**Band gap on the k-point mesh and maximum atomic spin moment for a set of crystals of space group P2/c**

Calculations with r2SCAN in VASP 6.6.1 have given us the band gap on the k-point mesh and maximum atomic spin moment of 11 crystals of space group P2/c, which are set out in the table below. Before these calculations, the crystal structures had been relaxed with PBE+U. A gap below 0.1 eV counts as zero.

```
crystal      gap on the k-point mesh (eV)  max. spin moment of an atom (μB)
Na2MnCoO4                            0.52                              2.99
Na4Cr2Tl2O7                          1.13                              1.86
TlFe3O6                              0.49                              4.06
Rb2VFeF8                             0.49                              4.25
Cs2VFeF8                             0.49                              4.25
RbNiMo2O7                            0.00                              1.68
NaV2CrO7                             1.48                              2.83
NaNiMo2O8                            0.00                              1.94
Li2Mn3AlO8                           0.41                              3.77
YFeRe2O8                             0.00                              3.69
Li2MnPtO4                            1.14                              4.50
```

Knowing the maximum atomic spin moment of a crystal in this table tells us little about its band gap on the k-point mesh.